We calculated the density of states near the Fermi level and work function of 11 films with (001) faces. The method was rSCAN, and the program was GPAW. The crystal structures were relaxed beforehand with PBEsol.

| crystal | crystal structure | film | DOS within 0.2 eV of the Fermi level (states/eV per atom) | work function (eV) |
|---|---|---|---|---|
| K(001) | – | 8 Å, K at the surface | 0.888 | 2.24 |
| Ga2Cu(001) | P4/mmm | 17.3 Å | 0.354 | 4.90 |
| CaBi2(001) | Cmcm | 9.0 Å | 0.395 | 3.69 |
| Y(001) | – | 8 Å, Y at the surface | 2.295 | 3.00 |
| TiRu2WGe2(001) | – | 12 Å, W at the surface | 0.745 | 4.23 |
| W3Si4Ge2(001) | C2/m | 4.5 Å | 0.423 | 4.91 |
| TiSi2(001) | Cmcm | 5.3 Å | 0.471 | 4.56 |
| YSc2(001) | – | 8 Å, Sc at the surface | 2.465 | 2.89 |
| InAs(001) | rock salt | 11.3 Å | 0.468 | 4.71 |
| Ga(001) | Cmce | 11.2 Å | 0.218 | 4.24 |
| ScSe(001) | rock salt | 13.5 Å | 0.559 | 3.12 |

- W3Si4Ge2(001) has the largest work function in the table, 4.91 eV. K(001) has the smallest, 2.24 eV.
- The table shows a trend. When the work function is larger, the density of states near the Fermi level is mostly lower.
- Among the departures from this tendency is W3Si4Ge2(001). Its work function of 4.91 eV exceeds the 4.24 eV of Ga(001), whereas its density of states near the Fermi level (0.423 states/eV per atom) is higher than the 0.218 states/eV per atom found for Ga(001).
- Compare TiSi2(001) with CaBi2(001) as well. Their work functions are 4.56 eV and 3.69 eV, so the work function of TiSi2(001) is larger. Their densities of states near the Fermi level are 0.471 states/eV per atom and 0.395 states/eV per atom. The density of states near the Fermi level of TiSi2(001) is thus higher, which again goes against the trend.